## Calculated lattice parameter a, lattice parameter b and density of crystals of space group Immm that contain tin

Calculations with PBEsol in SIESTA gave the lattice parameter a, lattice parameter b and density of 9 crystals of space group Immm that contain tin, which the table reports.

| crystal | a (Å) | b (Å) | density (g/cm³) |
|---|---|---|---|
| Hf2TiSnO8 | 6.336 | 6.6943 | 7.56 |
| Sn3Se2S | 4.192 | 5.9359 | 5.80 |
| Si2GeSnO8 | 5.812 | 6.1707 | 5.49 |
| W3SnO8 | 6.007 | 6.7148 | 9.44 |
| ZrSi2SnO8 | 5.932 | 6.3717 | 5.32 |
| La3Au4Sn4 | 4.705 | 7.2813 | 10.39 |
| WSn3O8 | 6.609 | 6.8013 | 7.29 |
| La3Ag4Sn4 | 4.714 | 7.3472 | 8.12 |
| Ba3Al2Sn2 | 4.576 | 5.1446 | 4.82 |

La3Ag4Sn4 shows the largest lattice parameter b in the table, 7.3472 Å. The smallest lattice parameter b, 5.1446 Å, belongs to Ba3Al2Sn2. In most cases, a larger lattice parameter b goes with a higher density. The tendency does not hold for ZrSi2SnO8 compared with Sn3Se2S. Although the lattice parameter b of ZrSi2SnO8 is larger, at 6.3717 Å against 5.9359 Å, its density of 5.32 g/cm³ is lower than the 5.80 g/cm³ of Sn3Se2S. A similar lattice parameter b does not imply a similar density: La3Au4Sn4 has 7.2813 Å and 10.39 g/cm³, La3Ag4Sn4 has 7.3472 Å and 8.12 g/cm³.